**Nitrogen-doped crystals: substitution energy and maximum gap near the Fermi level**

Below are the substitution energy and maximum gap near the Fermi level of 8 nitrogen-doped crystals. All values come from PBE+D3(BJ) calculations run in SIESTA.

```
crystal,crystal structure,defect,substitution energy (eV),max. gap near the Fermi level (eV)
HgS,P3_221,"N-doped, cell of 24 atoms",3.59,0.613
BiSbTe2S,R3m,"N-doped, cell of 35 atoms",3.18,0.248
LiO,P6_3/mmc,"N-doped, cell of 32 atoms",3.09,0.634
IClO,R-3,"N-doped, cell of 36 atoms",3.05,0.749
SnS2,P6_3mc,"N-doped, cell of 24 atoms",2.80,0.288
Ga4Se3S,P3m1,"N-doped, cell of 32 atoms",2.38,0.683
GaInTeSe,R3m,"N-doped, +1% biaxial strain in the (0001) plane, cell of 28 atoms",2.26,0.478
Cu2O,Pn-3m,"N-doped, cell of 24 atoms",2.14,0.491
```

Across these crystals, maximum gap near the Fermi level does not follow substitution energy in any obvious way. Among these crystals, N-doped HgS has the highest substitution energy (3.59 eV) and N-doped Cu2O the lowest (2.14 eV).